**Results for crystals with the rock-salt structure: Debye temperature, volume per atom, elastic constant C44 and elastic constant C12**

Below are Debye temperature, volume per atom, elastic constant C44 and elastic constant C12 for 8 crystals with the rock-salt structure. All numbers come from our own PBEsol calculations in the unnamed code.

```
crystal	elastic Debye temperature (K)	volume per atom (Å³)	C44 (GPa)	C12 (GPa)
PbSe	206.49	28.4	17.56	12
PbS	232.15	25.7	19.90	16
LaS	313.16	24.5	23.35	25
YS	377.66	20.3	23.79	28
CeS	344.13	22.0	29.00	14
MnS	413.48	15.2	34.93	13
TaP	358.61	15.7	37.66	60
TaN	443.19	10.5	64.07	146
```

The table shows the volume per atom mostly running against the Debye temperature: higher Debye temperature, smaller volume per atom. Compare YS with TaP: the Debye temperature of YS is higher (377.66 K against 358.61 K), and still its volume per atom is larger, at 20.3 Å³ against 15.7 Å³. The volume per atom is largest for PbSe (28.4 Å³) and smallest for TaN (10.5 Å³).